What follows is a table of density of states near the Fermi level, lattice parameter a and lattice parameter b for 9 crystals of space group Pm, computed with optB88-vdW in VASP 6.6.1.

```
crystal      DOS within 0.2 eV of the Fermi level (states/eV per atom)  a (Å)  b (Å)
Pd3PtSi2Ge2                                                      0.260   5.76  3.616
PdPt3Si3Ge                                                       0.264   5.75  3.628
Si3Ge2SnC2                                                       0.275   4.96  3.165
Ni4Si3Ge                                                         0.307   5.24  3.407
Pd2PtIrGe4                                                       0.324   5.78  3.680
Pd2PtRuGe4                                                       0.329   5.67  3.673
NiPd2PtGe4                                                       0.343   5.74  3.651
CoPd2PtGe4                                                       0.357   5.73  3.578
NiPtSiGe                                                         0.369   5.50  3.568
```

There is no clear pattern linking the density of states near the Fermi level to the lattice parameter a in these data. Of the crystals in the table, NiPtSiGe has the highest density of states near the Fermi level (0.369 states/eV per atom) and Pd3PtSi2Ge2 the lowest density of states near the Fermi level (0.260 states/eV per atom).